The table below lists the band gaps of 10 crystals that contain oxygen, which I calculated with mBJ in VASP. The geometries used here come from an earlier relaxation with r2SCAN, which is a different method. The column with the mean atomic mass needs no calculation, since the formula already fixes it.

\begin{tabular}{lrrr}
\hline
crystal & structure & mean atomic mass (u) & band gap (eV) \\
\hline
ScTaPb2O6 & P4/mmm & 73.63 & 3.01 \\
ScVO4 & I4\_1/a & 26.65 & 3.27 \\
LaYAu2O4 & P-3m1 & 85.72 & 3.42 \\
CaCdSn2O6 & R3 & 48.59 & 3.73 \\
SrZrAl2O6 & R32 & 32.88 & 4.15 \\
BaSrZr2O6 & P4/mmm & 50.34 & 4.22 \\
Ba2SrHf3O9 & Cmmm & 69.45 & 5.09 \\
LuAlO3 & P6\_3/mmc & 49.99 & 5.49 \\
LuHO2 & Pmn2\_1 & 51.99 & 6.60 \\
Y2Si2O7 & C2/m & 31.45 & 6.77 \\
\hline
\end{tabular}

I can make out no clear relation between mean atomic mass and band gap in this table. At one end of the range in band gap stands Y2Si2O7 with 6.77 eV, at the other ScTaPb2O6 with 3.01 eV.